Each row gives the shear modulus, mean nearest-neighbour distance and Poisson's ratio of one of 12 crystals of three elements, as calculated with Stillinger-Weber in LAMMPS.

| crystal | shear modulus (GPa) | mean nearest-neighbour distance (Å) | Poisson's ratio |
|---|---|---|---|
| Hg6TeS5 (C2) | 21.93 | 2.56 | 0.3445 |
| Hg6TeS5 (P31m) | 22.07 | 2.56 | 0.3440 |
| ZnHg3Te4 (P-43m) | 15.82 | 2.71 | 0.3423 |
| ZnHg2Se3 (I-4m2) | 20.79 | 2.55 | 0.3346 |
| Zn5Te4Se (I-4m2) | 23.71 | 2.59 | 0.3237 |
| ZnCdTe2 (R3m) | 20.38 | 2.68 | 0.3156 |
| ZnCd2Te3 (C2) | 20.29 | 2.71 | 0.3085 |
| Cd3Te2Se (Imm2) | 22.87 | 2.69 | 0.2863 |
| Cd2TeS (P-4m2) | 26.37 | 2.62 | 0.2716 |
| Cd5HgSe6 (P31m) | 28.92 | 2.62 | 0.2700 |
| Cd4HgS5 (R3m) | 37.59 | 2.53 | 0.2494 |
| Cd4SeS3 (P3m1) | 38.64 | 2.53 | 0.2315 |

Crystals with a higher shear modulus mostly have a lower Poisson's ratio. Compare Hg6TeS5 (P31m) with ZnCd2Te3: shear modulus 22.07 GPa against 20.29 GPa, Poisson's ratio 0.3440 against 0.3085. The shear modulus of Hg6TeS5 (P31m) is higher, yet its Poisson's ratio is higher. Shear modulus ranges from 15.82 GPa for ZnHg3Te4 to 38.64 GPa for Cd4SeS3. The mean shear modulus is 21.68 GPa among the 8 crystals that contain tellurium and 31.48 GPa among the rest.